**Crystals of space group Pa-3 that contain selenium: formation energy and band gap**

Each row is one of 6 crystals of space group Pa-3 that contain selenium. The columns give formation energy and band gap. Every value was calculated with PBEsol, using SIESTA.

```
crystal  formation energy (eV/atom)  band gap (eV)
SnSe2O6                       -0.86          2.494
ZnSe2                         -0.36          0.831
CdSe2                         -0.32          0.684
CoSe2                         -0.29          0.000
PtSe2                         -0.21          0.000
CuSe2                         -0.07          0.000
```

The trend is negative. A higher formation energy usually comes with a smaller band gap.